The table lists the formation energy, band gap, density and mean nearest-neighbour distance of 9 crystals that contain cadmium, calculated with revTPSS in VASP 6.6.1.

```
crystal      structure  formation energy (eV/atom)  band gap (eV)  density (g/cm³)  mean nearest-neighbour distance (Å)
MgCd3O4          Pm-3m                       −1.39          0.000             7.03                               2.3250
Cd2TeSe           P3m1                       −0.44          0.425             5.58                               2.7098
CdS           wurtzite                       −0.57          1.295             4.66                               2.5558
MgCdSnO3          Pmm2                       −1.51          0.564             4.83                               2.0281
TaCd2SbAs4        Pmm2                        0.16          0.000             6.09                               2.5593
CdBi2           P6/mmm                        0.09          0.000            10.12                               3.2232
Cd2SeS          P4/mmm                       −0.50          0.000             6.45                               2.7823
CdPb4Te4Se         R3m                       −0.39          0.700             8.03                               3.1327
Mg2ZnCdS2O2         Pm                       −1.43          1.401             3.90                               2.1047
```

The formation energy and the mean nearest-neighbour distance largely increase together: the larger the mean nearest-neighbour distance, the higher the formation energy in most cases. Against this tendency, the formation energy of Cd2SeS (−0.50 eV/atom) is lower than that of TaCd2SbAs4 (0.16 eV/atom), even though the mean nearest-neighbour distance of Cd2SeS (2.7823 Å) is larger than that of TaCd2SbAs4 (2.5593 Å).

The highest formation energy in the table is found for TaCd2SbAs4 (0.16 eV/atom), the lowest for MgCdSnO3 (−1.51 eV/atom). A similar mean nearest-neighbour distance does not imply a similar formation energy, as seen for CdS (2.5558 Å, −0.57 eV/atom) and TaCd2SbAs4 (2.5593 Å, 0.16 eV/atom). The 3 crystals that contain oxygen have a mean formation energy of −1.44 eV/atom, the remaining ones a mean of −0.28 eV/atom.